This table lists the band gap, effective electron mass and effective hole mass of 12 crystals that contain silver. All values were calculated with PBE in VASP 6.6.1.

```
crystal          structure  band gap (eV)  electron mass (mₑ)  hole mass (mₑ)
NaLiAg2Te2           P-3m1          0.537               0.079           0.186
Na2AgBi3S6            C2/m          0.887               0.245           0.511
LiAg3I4               C2/m          1.196               0.342           0.537
BaZrAg2Te4            Cmm2          1.301               0.510           0.582
RbAg3O2              P-3m1          1.284               1.562           0.778
NbAg3S4              P-43m          1.666               1.384           0.788
NaAgSe              I4/mmm          1.495               0.353           1.003
SrAg4PbO4               C2          1.816               0.743           1.397
SrCdAg4O4               C2          0.541               0.493           1.494
Cs2AgBi               Cmcm          0.717               0.186           1.514
AgBiO2                R-3m          0.942               0.444           1.557
KLi2Ta2Nb2AgO12         R3          2.421               2.702           2.225
```

Compare the effective electron mass with the band gap. On the whole, a larger effective electron mass comes with a larger band gap. SrCdAg4O4 and LiAg3I4 break the pattern. SrCdAg4O4 has the larger effective electron mass, at 0.493 mₑ against 0.342 mₑ. Its band gap, 0.541 eV, is smaller than the 1.196 eV of LiAg3I4. The 5 crystals that contain oxygen have a mean effective electron mass of 1.189 mₑ. For the others the mean is 0.443 mₑ. Of all crystals here, KLi2Ta2Nb2AgO12 has the largest effective electron mass: 2.702 mₑ. NaLiAg2Te2 has the smallest effective electron mass: 0.079 mₑ.